The table below lists the lattice parameter a and elastic constant C12 of 9 crystals of the CsCl type, calculated with PW91 in SIESTA 5.4.2.

```
crystal  a (Å)  C12 (GPa)
CuPd     3.015      147.9
LiMg     3.435       22.7
AlIr     3.023      197.0
FeCo     2.852      157.5
LiHg     3.261       29.7
ZnAg     3.164      100.8
MgAu     3.291       84.4
ZrCu     3.256      117.4
TiAu     3.269      131.1
```

LiMg shows the largest lattice parameter a in the table (3.435 Å), while the smallest belongs to FeCo (2.852 Å). Taken as a whole, the table shows a tendency for the lattice parameter a to be smaller in crystals whose elastic constant C12 is higher. Not every pair follows the pattern. For TiAu and ZnAg, the elastic constants C12 are 131.1 GPa and 100.8 GPa, so TiAu has the higher elastic constant C12, yet the lattice parameters a are 3.269 Å and 3.164 Å, and the lattice parameter a of TiAu is the larger one.